This table covers 13 carbon-doped crystals. For each crystal it gives distance to the site's neighbours, change in volume per atom and substitution energy. The values come from SevenNet-l3i5 calculations run in SevenNet.

| crystal | crystal structure | defect | mean distance to neighbours (Å) | change in volume (%) | substitution energy (eV) |
|---|---|---|---|---|---|
| YSc4N5 | R-3m | C-doped, cell of 30 atoms | 2.36 | 0.67 | 3.23 |
| YSc2InN4 | P4/mmm | C-doped, cell of 32 atoms | 2.33 | 0.26 | 2.56 |
| Ge3N4 | P31c | C-doped, cell of 28 atoms | 1.87 | 1.02 | 2.16 |
| ScZr3N4 | Pm-3m | C-doped, cell of 32 atoms | 2.28 | 0.59 | 1.64 |
| Ca2NCl | P-3m1 | C-doped, cell of 36 atoms | 2.51 | 1.05 | 3.39 |
| Na2BrN | P-6m2 | C-doped, cell of 32 atoms | 1.21 | 4.17 | -1.01 |
| RuO2 | P4_2/mnm | C-doped, cell of 24 atoms | 1.96 | 0.96 | 3.53 |
| BN | wurtzite | C-doped, cell of 36 atoms | 1.58 | 1.07 | 3.50 |
| InN | zinc blende | C-doped, cell of 32 atoms | 2.17 | 0.34 | 2.21 |
| HfTi2N3 | P2/m | C-doped, cell of 24 atoms | 2.17 | 0.55 | 1.52 |
| Ti8N5 | P-4m2 | C-doped, cell of 26 atoms | 2.14 | 1.02 | 2.47 |
| ZrHfN2 | P4/mmm | C-doped, +1% biaxial strain in the (001) plane, cell of 32 atoms | 2.27 | 0.21 | 1.41 |
| ScN | P6_3/mmc | C-doped, cell of 32 atoms | 2.22 | 0.85 | 3.52 |

For C-doped RuO2, the substitution energy is 3.53 eV. No other crystal in the table reaches this value. At the other end, C-doped Na2BrN has the lowest substitution energy, -1.01 eV. In this table, the change in volume per atom and the substitution energy show no clear relation. Each defect is neutral. Its energy is computed for exchange of atoms with the pure elements.